## Progress table: mean nearest-neighbour distance, transverse speed of sound, shear modulus and density of crystals of space group P2_1/m

So far I have finished 10 crystals of space group P2_1/m. The table shows their mean nearest-neighbour distance, transverse speed of sound, shear modulus and density, all calculated with MACE-MPA-0 in MACE 0.3.16.

```
crystal      mean nearest-neighbour distance (Å)  transverse speed of sound (km/s)  shear modulus (GPa)  density (g/cm³)
CdPb3Te2Se2                                3.054                              1.48                16.77            7.658
Y2O3                                       2.272                              2.59                35.65            5.324
Y2Si2O7                                    1.742                              3.85                57.90            3.914
Si2SnN4                                    1.777                              3.75                61.01            4.346
ZrHfPtP                                    2.603                              2.36                64.11           11.479
PdPtSi2                                    2.437                              2.57                65.70            9.914
CoNiSiGe                                   2.302                              3.16                71.75            7.166
Co5AgPd                                    2.488                              2.82                75.38            9.461
CrNi6Mo                                    2.499                              3.29                96.76            8.961
Ti3CN2                                     2.112                              6.13               196.49            5.235
```

Ti3CN2 comes out with the highest transverse speed of sound in the table, 6.13 km/s, while the lowest transverse speed of sound, 1.48 km/s, belongs to CdPb3Te2Se2. Broadly, a crystal with a larger mean nearest-neighbour distance has a lower transverse speed of sound in these results. The trend fails for CrNi6Mo and Y2O3. CrNi6Mo leads in mean nearest-neighbour distance, 2.499 Å to 2.272 Å, and yet its transverse speed of sound of 3.29 km/s is higher than the 2.59 km/s of Y2O3.

Whether all of these crystals can actually be made is not shown by calculations like these, and some of them exist only on paper.